Using GPAW at the GLLB-SC level, I obtained the band gap and effective hole mass of 19 crystals of space group Pm that contain selenium, as listed below. The structures used here had already been relaxed with rev-vdW-DF2. The mean atomic mass is not a result of my calculations. It follows directly from the formula.

```
crystal        band gap (eV)  mean atomic mass (u)  hole mass (mₑ)
W3MoSe3S5              1.453                    87            0.83
W3MoTe2SeS5            1.409                    95            1.00
Ge8Se7S                1.319                    73            0.49
Ge8TeSe4S3             1.274                    70            0.48
Mo4Se5S3               1.256                    73            1.03
Ge7SnSe6S2             1.189                    73            0.54
W4Te7Se                1.143                   142            0.48
Mo4Te2Se3S3            1.114                    81            1.22
Mo4Te7Se               1.088                   113            2.19
Mo4Te5Se3              1.071                   105            1.46
Mo4TeSe4S3             1.059                    77            1.15
W2Mo2Te6SeS            1.013                   120            2.90
Ge3SnTeSe3             0.969                    88            0.39
Ge4Sn4Te2Se5S          0.930                    90            0.35
Mo4Te4SeS3             0.838                    89            1.68
Sn4TeSeS2              0.731                    93            0.41
ZrPtSe2S2              0.663                    85            0.61
Ge3PbTe2SeS            0.658                    99            0.50
Ge3PbTeSe2S            0.401                    93            0.49
```

I find the largest effective hole mass for W2Mo2Te6SeS (2.90 mₑ) and the smallest for Ge4Sn4Te2Se5S (0.35 mₑ). Knowing the mean atomic mass of a crystal in this table tells me little about its effective hole mass. The 9 crystals that contain molybdenum have a mean effective hole mass of 1.50 mₑ. For the others the mean is 0.47 mₑ.